Substitution energy and distance to the site's neighbours calculated for indium-doped crystals

What follows is a table of 10 indium-doped crystals. The substitution energy and distance to the site's neighbours given for each were calculated in SevenNet with SevenNet-l3i5.

| crystal | crystal structure | defect | substitution energy (eV) | mean distance to neighbours (Å) |
|---|---|---|---|---|
| Cd5Te4S | R3m | In-doped, cell of 30 atoms | 0.170 | 2.7734 |
| GaTe | rock salt | In-doped, cell of 54 atoms | -0.169 | 3.0449 |
| Li2CdPb | Heusler | In-doped, cell of 32 atoms | -0.022 | 2.9914 |
| GaCo | CsCl type | In-doped, cell of 32 atoms | 1.100 | 2.5929 |
| WSiGe | C2/m | In-doped, cell of 36 atoms | 1.519 | 2.7737 |
| MoC | P6_3/mmc | In-doped, cell of 32 atoms | 5.384 | 2.3245 |
| Si6GeC | P3m1 | In-doped, cell of 32 atoms | 1.294 | 2.5171 |
| Si4GeSnC4 | Cm | In-doped, cell of 30 atoms | 1.462 | 2.2220 |
| TaW2C | R-3m | In-doped, cell of 28 atoms | 0.992 | 3.0074 |
| Ti3Al | P6_3/mmc | In-doped, cell of 24 atoms | 0.542 | 2.9306 |

Of all the crystals in the table, In-doped MoC has the highest substitution energy, 5.384 eV, and In-doped GaTe the lowest, -0.169 eV. A higher substitution energy mostly goes together with a smaller distance to the site's neighbours in this table, although some crystals depart from this. Compare In-doped WSiGe with In-doped GaCo. The substitution energy is 1.519 eV for In-doped WSiGe and 1.100 eV for In-doped GaCo, so that of In-doped WSiGe is higher. Even so, the distance to the site's neighbours of In-doped WSiGe, 2.7737 Å, is larger than that of In-doped GaCo, 2.5929 Å. The comparison of In-doped TaW2C with In-doped Cd5Te4S likewise runs against the trend. The substitution energy of In-doped TaW2C is higher (0.992 eV versus 0.170 eV), but its distance to the site's neighbours of 3.0074 Å is larger than the 2.7734 Å of In-doped Cd5Te4S. It is useful to split the table. The 4 crystals that contain carbon average 2.283 eV in substitution energy, while the others average 0.523 eV.